Crystals of three elements: density, elastic constant C13 and volume per atom

The following table brings together 18 crystals of three elements, with density, elastic constant C13 and volume per atom for each, as calculated with PBEsol in the program VASP 6.6.1.

<table>
<tr><th>crystal</th><th>density (g/cm³)</th><th>C13 (GPa)</th><th>volume per atom (Å³)</th></tr>
<tr><td>NiCu2Ag (P4mm)</td><td>9.818</td><td>155.15</td><td>12.4</td></tr>
<tr><td>Al3Ni2Rh (P4/mmm)</td><td>6.812</td><td>152.54</td><td>12.2</td></tr>
<tr><td>ZrSiC2 (P6_3mc)</td><td>4.509</td><td>124.52</td><td>13.2</td></tr>
<tr><td>Sc3AlN4 (P4/mmm)</td><td>4.271</td><td>121.81</td><td>10.6</td></tr>
<tr><td>TiVSi (P4/nmm)</td><td>5.022</td><td>93.07</td><td>14.0</td></tr>
<tr><td>MgCdO2 (R3m)</td><td>5.010</td><td>80.33</td><td>14.0</td></tr>
<tr><td>Si4SnC5 (R3m)</td><td>4.241</td><td>60.71</td><td>11.4</td></tr>
<tr><td>NaSbN2 (I-42d)</td><td>4.631</td><td>55.47</td><td>15.5</td></tr>
<tr><td>MgAuAs (P6_3mc)</td><td>8.564</td><td>54.64</td><td>19.1</td></tr>
<tr><td>LuGaIn2 (P4/mmm)</td><td>9.194</td><td>52.80</td><td>21.4</td></tr>
<tr><td>Zn2CdS3 (P6_3mc)</td><td>4.473</td><td>46.78</td><td>21.0</td></tr>
<tr><td>AlGa4Sb5 (I-4m2)</td><td>5.285</td><td>37.84</td><td>28.7</td></tr>
<tr><td>In2BiAs (I-42d)</td><td>6.519</td><td>36.10</td><td>32.7</td></tr>
<tr><td>CaPb2Sb2 (P-3m1)</td><td>7.033</td><td>28.16</td><td>33.0</td></tr>
<tr><td>Mg3Te2Se (P3m1)</td><td>3.652</td><td>27.26</td><td>30.8</td></tr>
<tr><td>SrCa2Sb2 (P-3m1)</td><td>3.880</td><td>24.78</td><td>35.2</td></tr>
<tr><td>LiAlS2 (P3m1)</td><td>2.088</td><td>22.98</td><td>19.5</td></tr>
<tr><td>Cs3I2Br (I4/mmm)</td><td>3.828</td><td>2.83</td><td>53.0</td></tr>
</table>

At one end of the range stands NiCu2Ag, whose elastic constant C13 of 155.15 GPa is the highest here. At the other end is Cs3I2Br, with 2.83 GPa. The volume per atom and the elastic constant C13 tend to pull in opposite directions: where the volume per atom is larger, the elastic constant C13 is usually lower. The trend does not always hold. In2BiAs has a larger volume per atom than LiAlS2 (32.7 Å³ against 19.5 Å³), yet its elastic constant C13 is higher: 36.10 GPa compared with 22.98 GPa.